### Computed maximum gap near the Fermi level and maximum atomic spin moment of point defects in crystals that contain magnesium

We look at 14 point defects in crystals that contain magnesium in this table. The maximum gap near the Fermi level and maximum atomic spin moment were calculated with r2SCAN, using GPAW.

\begin{tabular}{lrrrr}
\hline
crystal & crystal structure & defect & max. gap near the Fermi level (eV) & max. spin moment of an atom (μB) \\
\hline
Mg2Sn3O8 & P6\_3mc & Au-doped, cell of 26 atoms & 1.2 & 0.5 \\
MgTiO3 & R-3 & 25\% Nb & 3.8 & 0.4 \\
MgSc2S4 & spinel & Ti-doped, cell of 28 atoms & 1.2 & 0.7 \\
MgS & wurtzite & 6.25\% As & 2.5 & 0.3 \\
CaMgF4 & P4/mmm & Sc-doped, cell of 24 atoms & 7.0 & 0.7 \\
MgSiP2O8 & Amm2 & P vacancy (site 2 of 2), cell of 23 atoms & 3.2 & 0.5 \\
CsMgCl3 & P6\_3/mmc & S-doped, cell of 30 atoms & 4.2 & 0.5 \\
MgMoO4 & P2/c & 6.25\% P & 1.0 & 0.8 \\
MgSnP2 & I-42d & Mg vacancy, cell of 31 atoms & 1.3 & 0.2 \\
Mg2SeS & P3m1 & Bi-doped, cell of 32 atoms & 1.6 & 0.3 \\
Mg2TeSe & Pmn2\_1 & Sb-doped, cell of 32 atoms & 1.5 & 0.3 \\
MgSe & zinc blende & 12.5\% I & 1.9 & 0.0 \\
MgZnO2 & Cm & 16.7\% Cu & 1.0 & 0.7 \\
Mg3Te2Se & I-4m2 & 16.7\% Mn & 2.4 & 4.3 \\
\hline
\end{tabular}

Sort the crystals by the maximum atomic spin moment, and the maximum gap near the Fermi level shows no clear pattern.